Here we look at 11 crystals that contain molybdenum. Their minimum direct gap and effective hole mass, as listed below, are results of calculations with GLLB-SC, performed in GPAW. The crystal structures used here had previously been relaxed with PBE+D3(BJ). Only the mean atomic mass is not a calculated quantity here, as it follows from the formula.

```
crystal,structure,minimum direct gap (eV),mean atomic mass (u),hole mass (mₑ)
Mo2TeSe3,Cm,1.4,92.74,1.06
W2Mo2TeSe7,Pm,1.6,103.33,0.94
WMo4S10,Cm,1.7,59.22,0.69
W3MoSe4S4,P3m1,1.3,90.97,0.79
Mo4SeS7,P3m1,1.5,57.27,0.94
WMoTe4,Cm,1.3,131.70,1.48
W3MoTe2Se6,Pm,1.3,114.71,1.04
W3MoTe2Se6,P3m1,1.4,114.71,1.01
WMoSeS3,Pm,1.8,75.82,0.75
Mo2TeSeS2,Cm,1.5,77.10,0.83
Mo3Se2S4,P1,1.4,63.78,0.78
```

Of the crystals in the table, WMoTe4 has the largest effective hole mass, 1.48 mₑ, and WMo4S10 has the smallest, 0.69 mₑ. Broadly speaking, the effective hole mass increases with the mean atomic mass in this set, so that a higher mean atomic mass generally means a larger effective hole mass. The trend does not hold for WMoSeS3 and Mo4SeS7. Although the mean atomic mass of WMoSeS3 is higher (75.82 u compared with 57.27 u), its effective hole mass of 0.75 mₑ is smaller than the 0.94 mₑ of Mo4SeS7. Averaged over the 6 crystals that contain sulfur, the effective hole mass comes to 0.80 mₑ, compared with 1.11 mₑ for the others.